**Density, volume per atom and formation energy in a set of crystals of three elements**

Below are the density, volume per atom and formation energy of 13 crystals of three elements. They were calculated with LDA. The program was SIESTA. The column for mean atomic mass needs no calculation. It is taken from the chemical formula.

```
crystal    structure  density (g/cm³)  volume per atom (Å³)  formation energy (eV/atom)  mean atomic mass (u)
Sc2Bi2Te3       R-3m            7.254                  29.1                       -0.27                 127.2
Hf3TiSe8        Cmmm            7.776                  21.6                       -0.94                 101.3
ReSeS           P3m1            9.466                  17.4                       -0.36                  99.1
Ni3Pb2S2        R-3m            9.280                  16.7                       -0.41                  93.5
KTaO3           Pnma            6.194                  14.4                       -2.88                  53.6
Pd3Pt3Si2       Pmmm           14.334                  13.9                       -0.47                 120.1
Ta3NbO10          Cm            7.016                  13.5                       -3.27                  56.8
HfCdO3          C2/m            8.411                  13.4                       -2.82                  67.8
WSnO4           Pnna            7.753                  13.1                       -2.34                  61.1
TiCo2Mo         Cmmm            8.917                  12.2                       -0.19                  65.4
Nb3O7F          Cmmm            5.233                  11.8                       -3.22                  37.2
ScInN2          R-3m            6.685                  11.7                       -1.36                  46.9
NbPO4           Cmmm            5.590                   9.3                       -2.54                  31.3
```

Pd3Pt3Si2 has the highest density in the table, at 14.334 g/cm³. Nb3O7F has the lowest, at 5.233 g/cm³. Where the mean atomic mass is higher, the density is usually higher too. Sc2Bi2Te3 and Ni3Pb2S2 go against this tendency. The mean atomic mass of Sc2Bi2Te3 is higher, at 127.2 u against 93.5 u. Yet its density is lower, at 7.254 g/cm³ against 9.280 g/cm³. The lower density of Sc2Bi2Te3 comes from the room its atoms take up. Its volume per atom is 29.1 Å³, against 16.7 Å³ for Ni3Pb2S2. This holds although Sc2Bi2Te3 has the heavier atoms. Density is the ratio of mean atomic mass to volume per atom. Another counterexample involves Hf3TiSe8 and TiCo2Mo. Of the two, Hf3TiSe8 has the higher mean atomic mass: 101.3 u, while TiCo2Mo has 65.4 u. Still, Hf3TiSe8 has a density of 7.776 g/cm³, which is lower than the 8.917 g/cm³ of TiCo2Mo. The atoms of Hf3TiSe8 are heavier than those of TiCo2Mo. Even so, Hf3TiSe8 has the lower density. Its atoms take up more room: 21.6 Å³ per atom compared with 12.2 Å³. Density is mean atomic mass divided by volume per atom. The larger volume therefore accounts for the result. Consider the 3 crystals that contain niobium. Their density has a mean of 5.946 g/cm³. The other crystals have a mean density of 8.607 g/cm³.